**Films that contain tungsten compared by density of states near the Fermi level and work function**

For this exercise we calculated the density of states near the Fermi level and work function of 10 films that contain tungsten with PBEsol, using GPAW, and collected the results in the table. Each crystal structure was first relaxed with r2SCAN, and the calculations started from these geometries.

\begin{tabular}{lrrrr}
\hline
crystal & crystal structure & film & DOS within 0.2 eV of the Fermi level (states/eV per atom) & work function (eV) \\
\hline
ScWO4(010) & Cmmm & 3.5 Å & 0.59 & 3.8 \\
Ti2NbWO8(001) & Immm & 3.4 Å & 0.66 & 4.9 \\
WAs(110) & I4\_1md & 4.7 Å & 0.46 & 4.9 \\
AlWO4(010) & P2\_1/c & 9.0 Å & 0.41 & 4.8 \\
WMoC(100) & Pca2\_1 & 12.1 Å & 0.59 & 4.3 \\
NbWSi2C4(11-20) & P3m1 & 4.7 Å & 0.26 & 4.4 \\
Zr2WSi2(100) & P4/mbm & 13.3 Å & 0.70 & 4.0 \\
TaW2Si6(100) & C2/m & 15.8 Å & 0.43 & 4.3 \\
Ta3W2C5(110) & – & 8 Å, W at the surface & 0.57 & 4.8 \\
WSnTe4(110) & Imma & 8.4 Å & 0.54 & 4.9 \\
\hline
\end{tabular}

For these crystals, the work function and the density of states near the Fermi level appear to vary independently of each other. The density of states near the Fermi level is highest for Zr2WSi2(100), at 0.70 states/eV per atom, and lowest for NbWSi2C4(11-20), at 0.26 states/eV per atom.